Crystals that contain sulfur: net spin moment per atom and density of states near the Fermi level

We calculated the net spin moment per atom and density of states near the Fermi level of 8 crystals that contain sulfur with PBE, using VASP, and collected the results in the table below.

| crystal | structure | net moment per atom (μB) | DOS within 0.2 eV of the Fermi level (states/eV per atom) |
|---|---|---|---|
| NaNiCuS2 | P3m1 | 0.20 | 0.867 |
| NaFe2S4 | P2/m | 0.43 | 0.736 |
| La2NiS4 | I4/mmm | 0.14 | 0.728 |
| Ba2CuS3 | P-6 | 0.16 | 0.668 |
| Mn2TeS | R3m | 2.42 | 0.533 |
| Cr2CuS4 | C2/m | 0.35 | 0.483 |
| Sr2MgReS6 | I4/m | 0.08 | 0.443 |
| NbMn2AlS6 | R3 | 0.60 | 0.327 |

For the density of states near the Fermi level, the range runs from 0.327 states/eV per atom for NbMn2AlS6 up to 0.867 states/eV per atom for NaNiCuS2. The net spin moment per atom does not follow the density of states near the Fermi level in any obvious way here.